Below are calculated values of volume per atom, band gap and density for 17 crystals that contain oxygen. All calculations used LDA+U in GPAW.

| crystal | volume per atom (Å³) | band gap (eV) | density (g/cm³) |
|---|---|---|---|
| ScFeO3 (P4mm) | 11.586 | 2.4 | 4.265 |
| LiTiO2 (P4/mmm) | 8.288 | 0.0 | 4.348 |
| NiH2O2 (P-3m1) | 7.049 | 3.4 | 4.368 |
| YVO4 (I4_1/amd) | 12.688 | 3.2 | 4.447 |
| CuScO2 (P6_3/mmc) | 12.130 | 2.8 | 4.808 |
| LiCoO2 (P6_3mc) | 7.812 | 2.5 | 5.201 |
| LiCoO2 (R-3m) | 7.742 | 2.5 | 5.248 |
| CoO2 (CdI2 type) | 9.545 | 0.6 | 5.273 |
| LiNiO2 (P4/mmm) | 7.403 | 0.0 | 5.475 |
| ScGaCu2O4 (P-6m2) | 11.452 | 1.3 | 5.542 |
| ScGaCu2O4 (P-3m1) | 11.451 | 1.5 | 5.542 |
| AlGaCu2O4 (P-3m1) | 10.266 | 1.7 | 5.819 |
| LaScO3 (cubic perovskite) | 12.658 | 2.8 | 6.083 |
| GaCuO2 (P6_3/mmc) | 10.788 | 1.3 | 6.359 |
| LaAlO3 (cubic perovskite) | 10.527 | 3.5 | 6.748 |
| ZnO (rock salt) | 9.288 | 1.1 | 7.275 |
| BiFeO3 (P4mm) | 12.611 | 1.5 | 8.238 |

For these crystals, the volume per atom is not a useful indicator of the density. Density (g/cm³) = 1.6605 × mean atomic mass (u) / volume per atom (Å³).

The density ranges from 4.265 g/cm³ for ScFeO3 to 8.238 g/cm³ for BiFeO3. YVO4 and LaScO3 have nearly the same volume per atom (12.688 Å³ and 12.658 Å³) but clearly different densities (4.447 g/cm³ and 6.083 g/cm³).

These calculations do not show whether all of these crystals can be made. Some exist only on paper.